# Distance to the site's neighbours, density of states near the Fermi level and change in volume per atom of point defects in crystals that contain platinum

Here you find 12 point defects in crystals that contain platinum with their distance to the site's neighbours, density of states near the Fermi level and change in volume per atom, all calculated with LDA using VASP.

```
crystal      crystal structure                                             defect  mean distance to neighbours (Å)  DOS within 0.4 eV of the Fermi level (states/eV per atom)  change in volume (%)
Mg2PtSi               P6_3/mmc                         Fe-doped, cell of 32 atoms                            2.276                                                      0.209                −0.988
PdPt3Si4                    Pm  16.7% Co, +1.5% biaxial strain in the (010) plane                            2.576                                                      0.260                −2.529
Pt2Se3S                   P3m1                                           16.7% Sb                            2.598                                                      0.273                 1.776
Pd3PtSi2Ge2                 Pm                                           12.5% Pb                            2.755                                                      0.274                 2.127
In2Pt             antifluorite                                             25% Sn                            2.926                                                      0.311                 6.425
YCu4Pt                   F-43m                         Ni-doped, cell of 24 atoms                            2.424                                                      0.475                −0.335
MnGaPt                P6_3/mmc                                           8.33% Ti                            2.772                                                      0.596                 0.345
CuPt                      P3m1                                           8.33% Co                            2.597                                                      0.712                −0.193
VPt3                    I4/mmm                                           16.7% Au                            2.744                                                      0.913                 1.646
FePt3                   P4/mmm                         Al-doped, cell of 32 atoms                            2.718                                                      0.955                 0.329
NiPt                      R-3m                         Pd-doped, cell of 32 atoms                            2.621                                                      1.455                −0.172
Pt3Rh               Cu3Au type                                           16.7% Pd                            2.728                                                      1.545                −0.634
```

Of all entries, In2Pt with 25% Sn has the largest change in volume per atom, at 6.425 %, and PdPt3Si4 with 16.7% Co the smallest, at −2.529 %. On the whole, change in volume per atom rises with distance to the site's neighbours in this table, though not in every case. Not every pair fits. The change in volume per atom of Pt3Rh with 16.7% Pd is smaller than that of Pt2Se3S with 16.7% Sb (−0.634 % against 1.776 %), although the distance to the site's neighbours of Pt3Rh with 16.7% Pd is larger (2.728 Å against 2.598 Å). I find PdPt3Si4 with 16.7% Co and Pt2Se3S with 16.7% Sb nearly matched in distance to the site's neighbours (2.576 Å, 2.598 Å), while their change in volume per atom values (−2.529 %, 1.776 %) are clearly different.